This table holds calculated formation energy and minimum direct gap of 13 crystals that contain tin. Method: PBEsol, program: VASP.

| crystal | formation energy (eV/atom) | minimum direct gap (eV) |
|---|---|---|
| Si10GeSn (Cm) | 0.051 | 0.232 |
| MgSnSe3 (R-3) | -0.655 | 0.320 |
| Ge2Sn2Te3Se (Cm) | -0.214 | 0.369 |
| NbRhSn (half-Heusler) | -0.511 | 0.909 |
| Ag2SnBr4Cl2 (I4/mmm) | -0.420 | 0.936 |
| MgCd2SnS4 (P3m1) | -0.677 | 1.341 |
| MgZnSn4O10 (Amm2) | -1.815 | 1.473 |
| Ca3Nb2SnO9 (P-3m1) | -2.622 | 1.649 |
| HfSiSn2O8 (Pm) | -2.403 | 1.901 |
| InSnBr3 (Pnma) | -0.824 | 1.908 |
| MgSnO3 (R3c) | -2.204 | 2.525 |
| Sr3Zr2SnO9 (P4/mmm) | -3.018 | 3.277 |
| SnF2 (P2_12_12_1) | -2.257 | 3.675 |

- The minimum direct gap and the formation energy tend to move in opposite directions: a larger minimum direct gap mostly comes with a lower formation energy.
- The trend fails for MgSnO3 against Ca3Nb2SnO9. Minimum direct gap: 2.525 eV and 1.649 eV. Formation energy: -2.204 eV/atom and -2.622 eV/atom. So MgSnO3 has the larger minimum direct gap, yet its formation energy is higher.
- The formation energy is highest for Si10GeSn, at 0.051 eV/atom, and lowest for Sr3Zr2SnO9, at -3.018 eV/atom.